## Volume per atom and density of crystals of two elements, calculated values

Using VASP with PBE, the volume per atom and density were calculated for 7 crystals of two elements, and the results are collected below. The values of mean atomic mass derive from the composition, not from the calculations.

```
crystal  structure  mean atomic mass (u)  volume per atom (Å³)  density (g/cm³)
Mg2O         P-62m                    22                 13.67              2.6
Al3As2       Pn-3m                    46                 23.14              3.3
CsC2     CdI2 type                    52                 13.89              6.3
BeSn         Fd-3m                    64                 19.12              5.5
BeTe      wurtzite                    68                 22.71              5.0
KZr2      fluorite                    74                 30.57              4.0
Ho4S        P4/mmm                   138                 28.58              8.0
```

The table shows a tendency for mean atomic mass and volume per atom to increase together: where the mean atomic mass is higher, the volume per atom is mostly larger. The tendency does not hold for BeSn compared with Al3As2. Although the mean atomic mass of BeSn is higher, 64 u as opposed to 46 u, its volume per atom of 19.12 Å³ is smaller than the 23.14 Å³ of Al3As2.